# Overview of surface energy, mean nearest-neighbour distance and work function in films with (001) faces that contain silicon

Here you will find 8 films with (001) faces that contain silicon together with their surface energy, mean nearest-neighbour distance and work function. Every value comes from a PBEsol calculation run in Quantum ESPRESSO 7.5.

| crystal | crystal structure | film | surface energy (J/m²) | mean nearest-neighbour distance (Å) | work function (eV) |
|---|---|---|---|---|---|
| MnCoSi(001) | Pnma | 6.8 Å | 2.68 | 2.30 | 4.38 |
| NiRuSi2(001) | P2_1 | 4.6 Å | 2.09 | 2.35 | 4.52 |
| IrSi(001) | Pnma | 9.4 Å | 2.48 | 2.38 | 4.81 |
| TiSi2(001) | Fddd | 8.5 Å | 2.16 | 2.50 | 3.78 |
| W2MoSi6(001) | C222 | 13.2 Å | 2.27 | 2.50 | 4.32 |
| WMo2Si6(001) | C222 | 19.8 Å | 2.21 | 2.52 | 4.27 |
| HfSi2(001) | Cmcm | 5.5 Å | 1.86 | 2.52 | 4.40 |
| SrSi2(001) | P4_132 | 4.9 Å | 0.92 | 2.60 | 3.40 |

Among the crystals in the table, SrSi2(001) has the largest mean nearest-neighbour distance at 2.60 Å, and MnCoSi(001) has the smallest at 2.30 Å. Looking at surface energy and mean nearest-neighbour distance side by side, most crystals with a higher surface energy show a smaller mean nearest-neighbour distance. The trend does not hold for W2MoSi6(001) and NiRuSi2(001). W2MoSi6(001) has a higher surface energy than NiRuSi2(001) (2.27 J/m² and 2.09 J/m²). Its mean nearest-neighbour distance of 2.50 Å is still larger than the 2.35 Å of NiRuSi2(001).